### Worked example: minimum direct gap and effective hole mass of crystals that contain cadmium

Consider the following 6 crystals that contain cadmium. Their minimum direct gap and effective hole mass were calculated using FLEUR at the revPBE level, and the results are given in the table. Before these calculations were made, each structure was relaxed using PBEsol. The mean atomic mass column is obtained from the formula alone, not from the computed results.

```
crystal	structure	mean atomic mass (u)	minimum direct gap (eV)	hole mass (mₑ)
MgCdSn2O6	R3	47.0	1.994	2.23
ZnCdSn2O6	R3	51.1	1.467	2.52
BeCdSeS	P3m1	58.1	1.206	0.40
CaCd2P2	P-3m1	65.4	1.058	0.20
Zn3CdTe4	Cm	102.4	1.158	0.21
ZnCdTe2	P3m1	108.2	0.991	0.24
```

At one end of the range of effective hole masses stands ZnCdSn2O6, with 2.52 mₑ. At the other end is CaCd2P2, with 0.20 mₑ. The minimum direct gap and the effective hole mass broadly rise together: the crystals with a larger minimum direct gap are, for the most part, those with a larger effective hole mass. Compare MgCdSn2O6 with ZnCdSn2O6. The minimum direct gap of MgCdSn2O6 is larger (1.994 eV against 1.467 eV), while its effective hole mass is smaller (2.23 mₑ against 2.52 mₑ).